A table of crystals of two elements: density and volume per atom

Using PBE in VASP, we calculated the density and volume per atom of 12 crystals of two elements, and the results are collected in the table below. Mean atomic masses come straight from the formulae rather than from the calculations.

\begin{tabular}{lrrr}
\hline
crystal & mean atomic mass (u) & density (g/cm³) & volume per atom (Å³) \\
\hline
Hg2Ru (cubic Laves) & 167 & 13.89 & 20.01 \\
SrTa3 (Cu3Au type) & 158 & 11.96 & 21.88 \\
Pd2Br (Pnnm) & 98 & 8.27 & 19.59 \\
Ge2Sn (P-4m2) & 88 & 5.99 & 24.40 \\
Cu2Rh (P6/mmm) & 77 & 9.85 & 12.92 \\
CsBe (P4/mmm) & 71 & 2.81 & 41.90 \\
CaZr (P4/mmm) & 66 & 3.85 & 28.30 \\
B3As4 (P-6m2) & 47 & 3.54 & 22.29 \\
CsH2 (P-1) & 45 & 1.92 & 38.97 \\
RuB3 (Pm-3n) & 33 & 6.74 & 8.22 \\
Si2C (antifluorite) & 23 & 2.94 & 12.86 \\
Mg2B3 (R-3m) & 16 & 2.37 & 11.35 \\
\hline
\end{tabular}

The density spans the range from 1.92 g/cm³ for CsH2 to 13.89 g/cm³ for Hg2Ru. The density and the mean atomic mass move together for most of these crystals, a higher density generally coming with a higher mean atomic mass. The trend is not without exceptions. The density of RuB3 is higher than that of CsBe, 6.74 g/cm³ compared with 2.81 g/cm³, but the mean atomic mass of RuB3 is lower: 33 u against 71 u. Because density is the mean atomic mass divided by the volume per atom, a looser packing can cancel out heavier atoms. That is what happens with CsBe: its volume per atom is 41.90 Å³, against 8.22 Å³ for RuB3, so it is the less dense crystal. Another pair that goes against the trend is Si2C and CsH2. Although Si2C has a higher density (2.94 g/cm³, against 1.92 g/cm³ for CsH2), its mean atomic mass is lower: 23 u as opposed to 45 u. The volume per atom explains why CsH2 falls behind Si2C on density despite its heavier atoms. At 38.97 Å³ against 12.86 Å³, the extra room more than offsets the extra mass.